# Calculated maximum shift of a host atom, gap between filled and empty levels and outward shift of the neighbours for point defects in crystals that contain indium

Listed below are 11 point defects in crystals that contain indium with their maximum shift of a host atom, gap between filled and empty levels and outward shift of the neighbours. All values were calculated with r2SCAN in VASP 6.6.1.

```
crystal      crystal structure                                               defect  max. shift of a host atom (Å)  gap between filled and empty levels (eV)  mean outward shift of neighbours (Å)
ScGa2InO6                   R3           Ga vacancy (site 2 of 2), cell of 39 atoms                           0.31                                      0.61                                  0.21
AlInO3                     R3c                  In-on-Al antisite, cell of 40 atoms                           0.19                                      3.10                                  0.16
NbInO4                    P2/c                  In-on-Nb antisite, cell of 24 atoms                           0.18                                      0.26                                  0.13
MgGaInO4                   R3m                  In-on-Ga antisite, cell of 28 atoms                           0.13                                      2.63                                  0.13
InBF4                     Pnma            F vacancy (site 1 of 3), cell of 23 atoms                           0.75                                      1.37                                  0.00
In6SbAs4P                   Pm  In vacancy (next to 2 As and 2 P), cell of 23 atoms                           0.27                                      0.00                                 -0.14
Ga3In2N5                   R3m    Ga-on-In antisite (site 2 of 2), cell of 30 atoms                           0.21                                      0.66                                 -0.16
InAlSb2                  P-4m2                         Al vacancy, cell of 31 atoms                           0.29                                      0.00                                 -0.25
Ga5InSb4As2               P3m1           Ga vacancy (site 4 of 5), cell of 35 atoms                           0.38                                      0.00                                 -0.28
In2AsP                   P-4m2                         As vacancy, cell of 31 atoms                           0.42                                      0.00                                 -0.30
InSb               zinc blende                         In vacancy, cell of 31 atoms                           0.39                                      0.00                                 -0.39
```

A tendency can be seen for the outward shift of the neighbours to be larger where the gap between filled and empty levels is larger. An exception is seen with the In-on-Ga antisite in MgGaInO4 and the Ga vacancy in ScGa2InO6: the In-on-Ga antisite in MgGaInO4 has the larger gap between filled and empty levels (2.63 eV against 0.61 eV), yet its outward shift of the neighbours (0.13 Å) is smaller than that of the Ga vacancy in ScGa2InO6 (0.21 Å). For the 4 crystals that contain oxygen, the mean gap between filled and empty levels is 1.65 eV. For the remaining ones, it is 0.29 eV.